Below are the shear modulus, minimum optical phonon frequency and maximum zone-centre phonon frequency without LO shift of 8 crystals that contain aluminium. None of these numbers are measured. They come from PET-OMat-S calculations done in UPET.

\begin{tabular}{lrrrr}
\hline
crystal & structure & shear modulus (GPa) & min. optical phonon at Γ (cm⁻¹) & max. phonon at Γ, no LO shift (cm⁻¹) \\
\hline
Al3InN4 & P-43m & 101.3 & 195 & 676.46 \\
NbAl2Ru3 & Cmmm & 104.1 & 132 & 328.75 \\
AlAgRhRu & F-43m & 49.7 & 128 & 255.11 \\
MgAlMo4 & C2/m & 61.5 & 123 & 340.51 \\
Al3B3PN5 & P3m1 & 92.6 & 90 & 1142.87 \\
MgAl2Se4 & I-42m & 19.2 & 89 & 403.92 \\
Al3Ga2As2N3 & Cm & 31.0 & 36 & 678.70 \\
Al3GaIn2Sb6 & P3m1 & 23.3 & 24 & 306.26 \\
\hline
\end{tabular}

On the whole, the shear modulus rises along with the minimum optical phonon frequency: where the minimum optical phonon frequency is higher, the shear modulus is usually higher too. AlAgRhRu and Al3B3PN5 are a case where the trend breaks. Although AlAgRhRu has the higher minimum optical phonon frequency, at 128 cm⁻¹ versus 90 cm⁻¹, its shear modulus is lower, at 49.7 GPa versus 92.6 GPa.

A similar minimum optical phonon frequency does not mean a similar shear modulus. Al3B3PN5 has 90 cm⁻¹ and MgAl2Se4 has 89 cm⁻¹, yet the shear moduli are 92.6 GPa and 19.2 GPa. Of all the entries, NbAl2Ru3 comes out with the highest shear modulus (104.1 GPa) and MgAl2Se4 with the lowest (19.2 GPa).